**Computed maximum gap near the Fermi level and maximum atomic spin moment for a set of point defects in crystals that contain titanium**

For 10 point defects in crystals that contain titanium, the maximum gap near the Fermi level and maximum atomic spin moment were calculated with LDA, using CP2K. The results are gathered in the table below. These calculations start from structures that had been relaxed with PBEsol, not with the method used for the values themselves.

| crystal | crystal structure | defect | max. gap near the Fermi level (eV) | max. spin moment of an atom (μB) |
|---|---|---|---|---|
| La2Ti2O7 | Cmc2_1 | 7.14% N | 1.4 | 0.8 |
| TiGeO4 | Cmmm | Ge vacancy, cell of 23 atoms | 1.4 | 1.0 |
| MgTiO3 | R-3 | Ti-on-Mg antisite, cell of 40 atoms | 3.1 | 0.8 |
| TiP2O7 | Pa-3 | Ge-doped, cell of 40 atoms | 2.7 | 0.1 |
| Mg4ZrTiO8 | C2/m | Mg vacancy (6-fold site), cell of 27 atoms | 2.1 | 0.6 |
| TiGeO3 | – | Bi-doped, sheet, cell of 30 atoms | 1.6 | 0.1 |
| TiMnO3 | R3c | Bi-doped, cell of 40 atoms | 0.6 | 4.5 |
| Ti3GeO8 | C222 | 12.5% N | 1.3 | 0.7 |
| ZrTiPb2O6 | P4mm | V-doped, cell of 40 atoms | 1.1 | 1.0 |
| TiO2 | P4_2/mnm | Ti vacancy, cell of 23 atoms | 2.1 | 0.0 |

Crystals with a larger maximum gap near the Fermi level tend to have a smaller maximum atomic spin moment. The tendency is not without exceptions. Compare the Ti-on-Mg antisite in MgTiO3 with Bi-doped TiGeO3: the maximum gap near the Fermi level of the Ti-on-Mg antisite in MgTiO3, 3.1 eV, is larger than the 1.6 eV of Bi-doped TiGeO3, and yet the maximum atomic spin moment of the Ti-on-Mg antisite in MgTiO3, 0.8 μB, is larger than that of Bi-doped TiGeO3, 0.1 μB. Of all the crystals listed, the Ti-on-Mg antisite in MgTiO3 has the largest maximum gap near the Fermi level, at 3.1 eV. The smallest maximum gap near the Fermi level belongs to Bi-doped TiMnO3, at 0.6 eV.